### Films that contain niobium: mean nearest-neighbour distance and surface energy

The following values are calculated, not measured: mean nearest-neighbour distance and surface energy for 13 films that contain niobium, obtained with MACE-MPA-0 in MACE 0.3.16.

```
crystal	crystal structure	film	mean nearest-neighbour distance (Å)	surface energy (J/m²)
ScNbB2(100)	Pmn2_1	4.7 Å	2.060	2.3
Ta2NbN3(010)	Ima2	4.5 Å	1.951	2.3
NbAsP(100)	C2/m	4.0 Å	2.568	1.4
NbAl5(10-10)	P6_322	8.7 Å	2.739	1.9
NbAl2Ni(100)	I-4m2	5.7 Å	2.548	1.8
NbGaO4(001)	P2/c	12.4 Å	1.928	1.0
Nb2AlC(10-10)	P6_3/mmc	13.5 Å	2.318	2.6
TaNb2N3(010)	Amm2	8.8 Å	2.147	2.5
TiNbRu2(110)	P4/mmm	4.3 Å	2.610	2.1
NbAl5Ni2(100)	I4/mmm	7.9 Å	2.474	1.7
TaNbAl6(010)	C2/m	3.8 Å	2.668	2.0
HfNbCN(11-20)	P-6m2	7.4 Å	2.096	1.7
NbW(110)	Cmme	9.2 Å	2.680	2.9
```

Of the crystals listed, NbW(110) has the highest surface energy, at 2.9 J/m², while NbGaO4(001) has the lowest, at 1.0 J/m². The surface energy and the mean nearest-neighbour distance vary largely independently of each other in these data.